## Computed effective electron mass and band gap for a set of crystals that contain tin

The following table collects effective electron mass and band gap for 11 crystals that contain tin. These are calculated values, obtained with LDA using VASP.

| crystal | electron mass (mₑ) | band gap (eV) |
|---|---|---|
| Ba2Si2SnO8 (P4bm) | 0.442 | 2.968 |
| Cs2SnPbI6 (P4/m) | 0.115 | 0.568 |
| HfGe3Sn4N8 (Pm) | 0.453 | 0.897 |
| RbKSn2O3 (R-3m) | 0.225 | 0.823 |
| HfSiSnO6 (P2) | 0.762 | 3.456 |
| Si3SnO8 (P3) | 0.729 | 3.413 |
| Ti3SnO8 (P3m1) | 1.292 | 3.569 |
| Si3SnO8 (C2) | 0.676 | 3.484 |
| Hf3SnO8 (P-4m2) | 0.454 | 2.710 |
| Si2Ge3SnN8 (Pm) | 0.336 | 2.409 |
| Cs4GeSnPb2I12 (Pm) | 0.495 | 1.825 |

There is a tendency in the table for the effective electron mass to be larger where the band gap is larger. Ba2Si2SnO8 and Cs4GeSnPb2I12 are one example that goes against this tendency. Ba2Si2SnO8 has the larger band gap (2.968 eV against 1.825 eV), but its effective electron mass is smaller: 0.442 mₑ against 0.495 mₑ. The tendency does not hold for Si2Ge3SnN8 and HfGe3Sn4N8 either. Of the two, Si2Ge3SnN8 has the larger band gap, 2.409 eV against 0.897 eV for HfGe3Sn4N8, while its effective electron mass, 0.336 mₑ, is smaller than the 0.453 mₑ found for HfGe3Sn4N8. The 7 crystals that contain oxygen have a mean band gap of 2.918 eV, while the others average 1.425 eV. The band gap of Ti3SnO8, 3.569 eV, is the largest in the table, while that of Cs2SnPbI6, 0.568 eV, is the smallest.